Computed defect formation energy and gap between filled and empty levels of point defects in crystals that contain aluminium

This data set lists the defect formation energy and gap between filled and empty levels of 9 point defects in crystals that contain aluminium, all calculated with rev-vdW-DF2 in VASP.

| crystal | crystal structure | defect | defect formation energy (eV) | gap between filled and empty levels (eV) |
|---|---|---|---|---|
| Al2Te3 | R3 | Te vacancy (site 3 of 4), cell of 29 atoms | 2.354 | 0.00 |
| Al2PN | R3m | P vacancy, cell of 51 atoms | 1.251 | 0.00 |
| AlCoBi2O6 | Pmm2 | O vacancy (next to 1 Al), cell of 29 atoms | 3.627 | 0.00 |
| AlPSe4 | I222 | Al vacancy, cell of 35 atoms | 3.459 | 0.06 |
| Al4Se3S | Cm | S interstitial, cell of 33 atoms | -1.079 | 1.28 |
| Al2CdSnO6 | P-3m1 | Li interstitial, cell of 31 atoms | -2.616 | 0.00 |
| AlSe | C2/m | Al vacancy, cell of 35 atoms | 1.360 | 0.00 |
| AlB3N4 | Pm | H interstitial, cell of 33 atoms | 2.859 | 0.00 |
| Al2GaBN4 | Pm | N vacancy (next to 4 Al), cell of 31 atoms | 5.542 | 0.00 |

The defect formation energy ranges from -2.616 eV for the Li interstitial in Al2CdSnO6 to 5.542 eV for the N vacancy in Al2GaBN4. The gap between filled and empty levels does not follow the defect formation energy in any clear way here.